**Table: transverse speed of sound and lattice parameter c for crystals of space group P31m that contain nitrogen**

We calculate transverse speed of sound and lattice parameter c for 11 crystals of space group P31m that contain nitrogen with PBEsol, using VASP, and list them below. The formula alone fixes the mean atomic mass, so no calculation enters that column. Whether every crystal listed can be made remains open, since calculations of this kind do not show it. Some exist only on paper.

<table>
<tr><th>crystal</th><th>mean atomic mass (u)</th><th>transverse speed of sound (km/s)</th><th>c (Å)</th></tr>
<tr><td>AlB5N6</td><td>13.8</td><td>8.900</td><td>4.305</td></tr>
<tr><td>Al2InB3N6</td><td>23.8</td><td>4.657</td><td>4.828</td></tr>
<tr><td>Al6P5N</td><td>27.6</td><td>4.442</td><td>6.093</td></tr>
<tr><td>Mg3Si2GeP3N3</td><td>28.1</td><td>3.843</td><td>6.012</td></tr>
<tr><td>AlIn2Si3C3N3</td><td>34.9</td><td>4.796</td><td>5.321</td></tr>
<tr><td>Sc2AlIn3N6</td><td>45.4</td><td>3.202</td><td>5.434</td></tr>
<tr><td>Al6As5N</td><td>45.9</td><td>3.372</td><td>6.287</td></tr>
<tr><td>BaSr5H3N3</td><td>51.7</td><td>2.350</td><td>6.500</td></tr>
<tr><td>Ga3B3As5N</td><td>52.5</td><td>3.725</td><td>5.887</td></tr>
<tr><td>Ga6As5N</td><td>67.2</td><td>2.895</td><td>6.328</td></tr>
<tr><td>In6As5N</td><td>89.8</td><td>2.149</td><td>6.822</td></tr>
</table>

The transverse speed of sound is highest for AlB5N6, at 8.900 km/s, and lowest for In6As5N, at 2.149 km/s. Sorting by lattice parameter c roughly reverses the order by transverse speed of sound: the larger the lattice parameter c, the lower the transverse speed of sound, on the whole. Compare Al6P5N with Sc2AlIn3N6: the lattice parameter c of Al6P5N is larger at 6.093 Å (against 5.434 Å), but its transverse speed of sound of 4.442 km/s is higher than the 3.202 km/s of Sc2AlIn3N6. Crystals that contain boron (3 in the table) average 5.761 km/s in transverse speed of sound, against 3.381 km/s for the others. In Al6As5N 3.372 km/s, Ga6As5N 2.895 km/s, In6As5N 2.149 km/s, only one element changes, moving down its group, and the transverse speed of sound drops with every step.